The table lists the isotopically pure lattice thermal conductivity at 300 K and Poisson's ratio of 6 crystals that contain antimony, calculated with PET-OMAD-S in UPET 0.3.1. Unlike the other columns, the mean atomic mass is obtained directly from the formula and not from the calculations.

| crystal | mean atomic mass (u) | lattice thermal conductivity at 300 K, single isotopes (W/(m K)) | Poisson's ratio |
|---|---|---|---|
| Al3InSb2As2 (P-4m2) | 73.6 | 18.64 | 0.273 |
| In4SbP3 (P-43m) | 84.2 | 16.87 | 0.290 |
| ScNiSb (half-Heusler) | 75.1 | 13.45 | 0.257 |
| In2SbP (P-4m2) | 95.6 | 11.76 | 0.303 |
| Al2In2SbAs3 (Amm2) | 78.8 | 11.30 | 0.291 |
| SrMg2Sb2 (P-3m1) | 76.0 | 5.64 | 0.229 |

Of the crystals listed, In2SbP has the highest Poisson's ratio (0.303) and SrMg2Sb2 the lowest (0.229). In general, the Poisson's ratio is higher where the mean atomic mass is higher. Contrary to this tendency, the Poisson's ratio of SrMg2Sb2 (0.229) is lower than that of Al3InSb2As2 (0.273), even though the mean atomic mass of SrMg2Sb2 (76.0 u) is higher than that of Al3InSb2As2 (73.6 u).